Computed values of the Young's modulus and mean nearest-neighbour distance are given for 11 crystals of space group F-43m. We used PET-OMAD-S within UPET 0.3.1.

```json
[
  {"crystal": "Si5PbN8", "Young's modulus (GPa)": 427, "mean nearest-neighbour distance (Å)": 1.87},
  {"crystal": "Hf5SiN8", "Young's modulus (GPa)": 276, "mean nearest-neighbour distance (Å)": 2.00},
  {"crystal": "GeSn5N8", "Young's modulus (GPa)": 269, "mean nearest-neighbour distance (Å)": 2.05},
  {"crystal": "Y4MgZnSe8", "Young's modulus (GPa)": 52, "mean nearest-neighbour distance (Å)": 2.61},
  {"crystal": "Li2CuSn", "Young's modulus (GPa)": 76, "mean nearest-neighbour distance (Å)": 2.69},
  {"crystal": "TiAgPtRu", "Young's modulus (GPa)": 77, "mean nearest-neighbour distance (Å)": 2.69},
  {"crystal": "Li2PtSb", "Young's modulus (GPa)": 74, "mean nearest-neighbour distance (Å)": 2.72},
  {"crystal": "Li2PdSb", "Young's modulus (GPa)": 72, "mean nearest-neighbour distance (Å)": 2.73},
  {"crystal": "HfInIrRu", "Young's modulus (GPa)": 264, "mean nearest-neighbour distance (Å)": 2.77},
  {"crystal": "LiMgAgSn", "Young's modulus (GPa)": 37, "mean nearest-neighbour distance (Å)": 2.87},
  {"crystal": "CsRbSnI6", "Young's modulus (GPa)": 16, "mean nearest-neighbour distance (Å)": 3.13}
]
```

We observe an inverse trend between the Young's modulus and the mean nearest-neighbour distance. Exceptions may occur. An exception appears for HfInIrRu and Y4MgZnSe8. Their Young's moduli are 264 GPa and 52 GPa, so the Young's modulus of HfInIrRu is higher. Their mean nearest-neighbour distances are 2.77 Å and 2.61 Å, so the mean nearest-neighbour distance of HfInIrRu is larger. Among these crystals, the mean nearest-neighbour distance is largest for CsRbSnI6 (3.13 Å). It is smallest for Si5PbN8 (1.87 Å). GeSn5N8 and HfInIrRu have nearly the same Young's modulus, at 269 GPa and 264 GPa. Their mean nearest-neighbour distances differ clearly, at 2.05 Å and 2.77 Å.